The table below lists the volume per atom, shear modulus and effective hole mass of 14 crystals that contain germanium, all calculated with PBEsol in the unnamed plane-wave code.

```
crystal	structure	volume per atom (Å³)	shear modulus (GPa)	hole mass (mₑ)
Si3GeO8	P2/m	8.2	186	1.236
BeGeN2	I-42d	9.2	145	0.544
Zn4SiGe3O12	R3	9.3	113	2.374
Mg2TiGeO6	C2/m	9.4	78	0.975
Ti3GeO8	C2/m	10.1	116	2.038
ZnBeGe2N4	I-4	10.2	117	0.496
Si4GeC5	I-4	10.6	179	0.468
Ge2SnN4	Imma	11.0	138	0.677
Zr3Mn3Ir3SiGe2	Imm2	14.4	80	0.282
Ti4Pt4Si3Ge	P-43m	16.8	71	0.725
Ti4Pd3PtGe4	P-43m	17.1	57	0.787
BeAg2GeS4	I-4	19.2	24	0.497
Mg2GeSnAs4	I-4	26.0	23	0.134
Cs2GePbCl6	Fm-3m	31.7	12	0.120
```

Of all entries, Zn4SiGe3O12 shows the largest effective hole mass and Cs2GePbCl6 the smallest. On the whole, the effective hole mass is smaller where the volume per atom is larger, although the trend is not strict. Among the departures from this tendency is Ti4Pd3PtGe4. Its volume per atom of 17.1 Å³ exceeds the 10.2 Å³ of ZnBeGe2N4, whereas its effective hole mass (0.787 mₑ) is larger than the 0.496 mₑ found for ZnBeGe2N4. Likewise, Ti3GeO8 has a larger volume per atom than BeGeN2 (10.1 Å³ and 9.2 Å³, respectively), but the effective hole mass of Ti3GeO8 is larger: 2.038 mₑ, compared with 0.544 mₑ for BeGeN2. Averaged over the 4 crystals that contain oxygen, the effective hole mass is 1.656 mₑ, while the remaining crystals average 0.473 mₑ.